Crystals that contain manganese: maximum atomic spin moment and density of states near the Fermi level

Calculations with PBE in SIESTA were carried out for 12 crystals that contain manganese, and the resulting maximum atomic spin moment and density of states near the Fermi level are tabulated below. Unlike the other values, the mean atomic mass is obtained from the formula alone.

```
crystal,structure,max. spin moment of an atom (μB),DOS within 0.2 eV of the Fermi level (states/eV per atom),mean atomic mass (u)
MnFe3Co2,Cmmm,2.62,0.731,57
MnSb,NiAs type,3.45,0.567,88
Mn2Fe3Ni5,P2/m,3.28,0.688,57
MnAgBr2,R3m,4.09,0.490,81
Mn4AlInC2,P-6m2,2.23,0.638,48
MnFe2Ge,Heusler,2.57,1.034,60
LaMn2Si2,I4/mmm,1.96,0.619,61
MnGa,P4/mmm,2.58,0.475,62
Mn2HgIr4Ge,R-3m,3.51,0.584,144
MnMoB2,I4_1md,2.05,0.477,43
MnB,Pnma,1.91,0.429,33
MnNiBi2,P-3m1,3.91,0.658,133
```

The mean atomic mass mostly increases along with the maximum atomic spin moment. MnFe3Co2 does not follow this tendency. Compared with LaMn2Si2, it has the larger maximum atomic spin moment (2.62 μB against 1.96 μB), but the lower mean atomic mass (57 u against 61 u). The maximum atomic spin moment of MnSb (3.45 μB) is close to that of Mn2HgIr4Ge (3.51 μB), while the mean atomic mass differs markedly: 88 u against 144 u.